Collected here are the surface energy and band gap of 10 films that contain aluminium, as obtained from PBE calculations in VASP.

```
crystal,crystal structure,film,surface energy (J/m²),band gap (eV)
Al3Pt2(10-10),P-3m1,7.3 Å,1.80,0.0
InAlN2(10-10),R-3m,5.4 Å,1.55,0.0
Al4C3(10-11),R-3m,11.5 Å,1.46,1.5
Al5Ag(100),C2/m,21.2 Å,0.83,0.0
AlAg(11-20),WC type,5.9 Å,0.82,0.0
Al5SbAs3P(11-20),R3m,4.1 Å,0.51,1.9
AlIn4As5(010),Cm,4.3 Å,0.39,1.6
Al2PN(11-20),R3m,3.5 Å,0.39,2.6
AlInBiSb(11-20),R3m,4.6 Å,0.30,1.0
AlB3N4(11-20),P3m1,5.4 Å,0.06,2.4
```

In most cases, a crystal with a higher surface energy has a smaller band gap. An exception to the tendency is found in Al5SbAs3P(11-20) and AlInBiSb(11-20), where the surface energy is higher for Al5SbAs3P(11-20) (0.51 J/m² versus 0.30 J/m²) while the band gap of Al5SbAs3P(11-20) is larger (1.9 eV versus 1.0 eV). Another counterexample is provided by Al4C3(10-11) and AlAg(11-20). With 1.46 J/m², Al4C3(10-11) has a higher surface energy than AlAg(11-20), which has 0.82 J/m², but the band gap of Al4C3(10-11), 1.5 eV, is larger than that of AlAg(11-20), 0.0 eV. Of all the entries, Al3Pt2(10-10) reaches the highest surface energy and AlB3N4(11-20) the lowest surface energy, at 1.80 J/m² and 0.06 J/m² respectively.